## Mean nearest-neighbour distance and minimum direct gap in a set of films that contain indium

We calculated the mean nearest-neighbour distance and minimum direct gap of 20 films that contain indium with PBEsol in GPAW 26.7.0, and the table collects the results.

| crystal | crystal structure | film | mean nearest-neighbour distance (Å) | minimum direct gap (eV) |
|---|---|---|---|---|
| AlInO3(11-20) | R3c | 10.3 Å | 1.92 | 1.849 |
| Al2Ga2InAs5(11-20) | R3m | 4.1 Å | 2.43 | 1.818 |
| Al2InP3(100) | I-4m2 | 7.9 Å | 2.38 | 1.665 |
| InAs(110) | zinc blende | 4.3 Å | 2.58 | 1.565 |
| InTlSe2(101) | I4/mcm | 7.8 Å | 2.68 | 1.514 |
| Al5InAs6(010) | Cm | 12.2 Å | 2.46 | 1.481 |
| InAlN2(010) | Pna2_1 | 16.6 Å | 1.94 | 1.352 |
| InP(110) | zinc blende | 8.4 Å | 2.52 | 1.279 |
| InBi(110) | zinc blende | 4.7 Å | 2.87 | 1.082 |
| GaInTe5(100) | I-4 | 11.9 Å | 2.69 | 0.996 |
| In3SbAsP(010) | Imm2 | 4.4 Å | 2.58 | 0.968 |
| GaIn2As3(100) | Imm2 | 8.4 Å | 2.51 | 0.956 |
| GaIn2SbAs2(100) | Imm2 | 8.6 Å | 2.55 | 0.955 |
| GaInSb2(11-20) | P3m1 | 6.7 Å | 2.68 | 0.933 |
| AlInBiP(11-20) | R3m | 8.6 Å | 2.49 | 0.856 |
| AlIn2As3(100) | Imm2 | 6.3 Å | 2.52 | 0.834 |
| In2TeC(11-20) | R3m | 7.9 Å | 2.32 | 0.769 |
| InB2P3(100) | Imm2 | 6.8 Å | 2.04 | 0.712 |
| GaInSe2(100) | Pmn2_1 | 6.0 Å | 2.46 | 0.636 |
| In2AsN(110) | – | 9 Å, N at the surface | 2.29 | 0.169 |

Sorting the crystals by minimum direct gap gives no clear pattern in their mean nearest-neighbour distance. The 7 crystals that contain aluminium have a mean minimum direct gap of 1.408 eV, the others one of 0.964 eV.

Of all entries, AlInO3(11-20) has the largest minimum direct gap (1.849 eV) and In2AsN(110) has the smallest (0.169 eV). With minimum direct gaps of 1.849 eV and 1.818 eV, AlInO3(11-20) and Al2Ga2InAs5(11-20) are almost equal in this respect. Their mean nearest-neighbour distances, 1.92 Å and 2.43 Å, are not.